Results for crystals of space group Cm that contain nitrogen: bulk modulus and volume per atom

This table holds calculated values of bulk modulus and volume per atom for 11 crystals of space group Cm that contain nitrogen. The calculations used SevenNet-0 and were run in SevenNet.

| crystal | bulk modulus (GPa) | volume per atom (Å³) |
|---|---|---|
| Hf3Nb3CrN7 | 284.77 | 11.2 |
| TiMoCN | 237.28 | 10.9 |
| Sc3Al2InN6 | 216.28 | 10.8 |
| Al3Ga3In2N8 | 174.49 | 12.3 |
| AlGa9In2N12 | 170.76 | 12.3 |
| YAl3In2N6 | 147.47 | 13.5 |
| ZnIn4GeN6 | 125.97 | 14.6 |
| TiSiN2O | 121.38 | 13.4 |
| HfSiN2O | 105.44 | 14.3 |
| ZrSiN2O | 99.38 | 14.6 |
| AlGa4P4N | 72.36 | 19.1 |

The bulk modulus spans from 72.36 GPa for AlGa4P4N to 284.77 GPa for Hf3Nb3CrN7. The table shows a tendency for the volume per atom to drop as the bulk modulus rises.

Compare Hf3Nb3CrN7 and Sc3Al2InN6: the bulk modulus is 284.77 GPa for Hf3Nb3CrN7 and 216.28 GPa for Sc3Al2InN6, while the volume per atom is 11.2 Å³ and 10.8 Å³. Against the tendency, the volume per atom of Hf3Nb3CrN7 is larger. Going down the group in the series TiSiN2O 121.38 GPa, ZrSiN2O 99.38 GPa, HfSiN2O 105.44 GPa, the bulk modulus changes direction along the way.